Crystals that contain magnesium, effective hole mass and elastic constant C13 from calculation

This table gives effective hole mass and elastic constant C13 for 8 crystals that contain magnesium, all values calculated with r2SCAN in the unnamed code.

| crystal | structure | hole mass (mₑ) | C13 (GPa) |
|---|---|---|---|
| MgInAsSe | R3m | 0.2 | 31 |
| MgZnCdTe3 | P3m1 | 0.3 | 27 |
| MgGaInTe4 | I-4 | 0.3 | 21 |
| MgTe | NiAs type | 0.3 | 26 |
| MgCd2Se2S | I-4m2 | 0.4 | 47 |
| MgCdSe2 | P-4m2 | 0.4 | 44 |
| Mg6TeSe5 | P3m1 | 0.5 | 33 |
| MgSnO3 | R-3 | 1.8 | 85 |

Crystals with a larger effective hole mass generally have a higher elastic constant C13. Although the effective hole mass of MgGaInTe4 is larger than that of MgInAsSe (0.3 mₑ against 0.2 mₑ), its elastic constant C13 is lower (21 GPa against 31 GPa). MgInAsSe has the smallest effective hole mass (0.2 mₑ), and MgSnO3 the largest (1.8 mₑ). Some of these crystals exist only on paper, and calculations of this kind cannot show whether all of them can be made.